# Lattice parameter c, formation energy and density across a set of crystals of space group I4/m that contain nitrogen

The table gives calculated values of the lattice parameter c, formation energy and density for 10 crystals of space group I4/m that contain nitrogen. The calculations were done in UPET with PET-MAD-S 1.6. It should be said that the mean atomic mass is taken from the formula and not from the calculations.

```
crystal  mean atomic mass (u)   c (Å)  formation energy (eV/atom)  density (g/cm³)
Sc5PN4                     31  4.7333                      -1.926             4.06
Sc4AlN5                    28  4.4420                      -2.011             4.29
YSc4N5                     34  4.5878                      -2.136             4.69
Sc4GaN5                    32  4.4669                      -1.789             4.83
Sc4InN5                    36  4.5230                      -1.761             5.23
V4N5                       30  3.9650                      -1.165             5.60
Ti4NbN5                    35  4.2749                      -1.829             6.02
Nb4N5                      49  4.2740                      -1.251             7.26
TaNb4N5                    62  4.3544                      -1.186             9.52
Ta4N5                      88  4.2607                      -1.279            13.04
```

Sc5PN4 has the largest lattice parameter c in the table (4.7333 Å), while the smallest lattice parameter c belongs to V4N5 (3.9650 Å). On the whole, the density tends to be lower where the lattice parameter c is larger. TaNb4N5 and V4N5 go against this tendency. TaNb4N5 has the larger lattice parameter c of the two (4.3544 Å against 3.9650 Å), but its density (9.52 g/cm³) is higher than that of V4N5 (5.60 g/cm³). Likewise, Sc4InN5 does not follow the pattern when it is compared with Sc4AlN5. With 4.5230 Å for Sc4InN5 and 4.4420 Å for Sc4AlN5, Sc4InN5 has the larger lattice parameter c, but its density is higher (5.23 g/cm³ against 4.29 g/cm³). For the crystals that contain scandium, 5 in total, the mean lattice parameter c is 4.5506 Å. For the rest it is 4.2258 Å. With 4.2740 Å and 4.2607 Å, Nb4N5 and Ta4N5 are very close in lattice parameter c. Their density, however, is 7.26 g/cm³ for Nb4N5 and 13.04 g/cm³ for Ta4N5.